Below are band gap and mean nearest-neighbour distance for 7 crystals with the half-Heusler structure. Every value is a calculated result. The calculations used rev-vdW-DF2 and were run in VASP.

| crystal | band gap (eV) | mean nearest-neighbour distance (Å) |
|---|---|---|
| ScPtSb | 0.64 | 2.7530 |
| ScPdSb | 0.27 | 2.7451 |
| InAuPd | 0.00 | 2.7328 |
| InNiSb | 0.00 | 2.7093 |
| ScNiSb | 0.25 | 2.6329 |
| HfPtSi | 1.28 | 2.6301 |
| ZnNiSb | 0.00 | 2.5647 |

The largest mean nearest-neighbour distance in the table is that of ScPtSb, 2.7530 Å. The smallest is that of ZnNiSb, 2.5647 Å. Knowing the band gap of a crystal in this table says little about its mean nearest-neighbour distance. The series ScNiSb 2.6329 Å, ScPdSb 2.7451 Å, ScPtSb 2.7530 Å replaces one element by the next one down its group. Each step raises the mean nearest-neighbour distance.